Comparison of crystals of the Cu3Au type by Fermi velocity, density and lattice parameter a

Runs with PBE in SIESTA 5.4.2 give the Fermi velocity, density and lattice parameter a of 12 crystals of the Cu3Au type shown below. The mean atomic mass is not a calculated result. It follows from the formula.

| crystal | mean atomic mass (u) | mean Fermi velocity (×10⁵ m/s) | density (g/cm³) | a (Å) |
|---|---|---|---|---|
| YPt3 | 169 | 4.0 | 15.9 | 4.126 |
| NiPt3 | 161 | 2.9 | 18.4 | 3.876 |
| TiPt3 | 158 | 2.8 | 17.1 | 3.944 |
| CrIr3 | 157 | 5.6 | 18.8 | 3.816 |
| ScIr3 | 155 | 3.9 | 16.8 | 3.943 |
| Ru3W | 122 | 4.8 | 14.0 | 3.863 |
| NbRh3 | 100 | 5.0 | 11.3 | 3.897 |
| VAg3 | 94 | 3.4 | 8.7 | 4.149 |
| TaCo3 | 89 | 2.5 | 12.4 | 3.632 |
| Ca3Pb | 82 | 2.4 | 4.1 | 5.080 |
| Ti3Sn | 66 | 1.8 | 6.0 | 4.175 |
| Mg3In | 47 | 10.7 | 3.4 | 4.512 |

Of all entries, Mg3In shows the lowest density, 3.4 g/cm³, and CrIr3 the highest density, 18.8 g/cm³. As a rule, where the density is higher, the mean atomic mass is higher too. Not every pair follows the rule. The density of CrIr3 is higher than that of YPt3, 18.8 g/cm³ against 15.9 g/cm³, yet its mean atomic mass, 157 u, is lower than that of YPt3, 169 u. Although its atoms are heavier, YPt3 is the less dense crystal. The reason is space: the volume per atom of YPt3 is 17.55 Å³, while that of CrIr3 is 13.89 Å³. Since density equals mean atomic mass divided by volume per atom, this outweighs the heavier atoms. Averaged over the 3 crystals that contain platinum, the density is 17.1 g/cm³. The others average 10.6 g/cm³.